Crystals of space group Pm, with calculated volume per atom and density

This table holds calculated volume per atom and density for 12 crystals of space group Pm. The method was rev-vdW-DF2, and the program CP2K 2026.2.

| crystal | volume per atom (Å³) | density (g/cm³) |
|---|---|---|
| RbAuH2S2 | 21.15 | 4.6 |
| Si3Ge2SnC2 | 16.27 | 4.8 |
| Ge4Se3S | 23.66 | 4.9 |
| NbInSe2S2 | 24.20 | 4.9 |
| ZnCd4HgS6 | 24.99 | 5.0 |
| Ti2W2SeS7 | 18.96 | 5.6 |
| WSn3Te7S | 31.23 | 6.5 |
| TiWMo2Se8 | 21.57 | 6.8 |
| ReMo3Te4S4 | 21.77 | 7.1 |
| Nb5Pt3Si8 | 15.39 | 8.6 |
| WAsBr | 21.31 | 8.8 |
| Re4Te5Se3 | 24.03 | 9.3 |

A plot of the density against the volume per atom for these crystals would show no clear trend. The relation used throughout is that density is the mean atomic mass, in u, divided by the volume per atom, in Å³, times 1.6605 for a result in g/cm³. Among these crystals the volume per atom is largest for WSn3Te7S (31.23 Å³) and smallest for Nb5Pt3Si8 (15.39 Å³). Averaged over the 3 crystals that contain tellurium, the volume per atom is 25.68 Å³, against 20.83 Å³ for the remaining crystals.